# Crystals that contain platinum: calculated density of states near the Fermi level, bulk modulus and volume per atom

The density of states near the Fermi level, bulk modulus and volume per atom of 9 crystals that contain platinum were calculated with r2SCAN, using the unnamed code, and are collected in the table. Unlike the other quantities, the mean atomic mass is obtained from the formula rather than from the calculations.

```
crystal      structure  DOS within 0.2 eV of the Fermi level (states/eV per atom)  mean atomic mass (u)  bulk modulus (GPa)  volume per atom (Å³)
PtPb2           I4/mcm                                                       0.49                203.16                83.7                23.815
LuPtBi    half-Heusler                                                       0.05                193.01               102.8                24.190
TaPt5             C2/m                                                       0.62                192.73               272.9                15.519
CuPt8           I4/mmm                                                       1.14                180.47               261.1                14.914
TiAu7Pt           Imm2                                                       0.58                180.19               131.5                17.166
LiPt8           I4/mmm                                                       0.90                174.18               242.1                14.821
AgPt2Ru           P3m1                                                       1.10                149.78               218.9                15.325
Al2Pt           I4/mcm                                                       0.35                 83.01               145.8                16.057
Ni3PtSi4            Pm                                                       0.27                 60.44               183.2                12.725
```

Across the table, bulk modulus and volume per atom tend to run in opposite directions: crystals with a higher bulk modulus mostly have a smaller volume per atom. TaPt5 and Ni3PtSi4 depart from this tendency. TaPt5 has the higher bulk modulus (272.9 GPa against 183.2 GPa), yet its volume per atom (15.519 Å³) is larger than that of Ni3PtSi4 (12.725 Å³). The volume per atom ranges from 12.725 Å³ for Ni3PtSi4 to 24.190 Å³ for LuPtBi.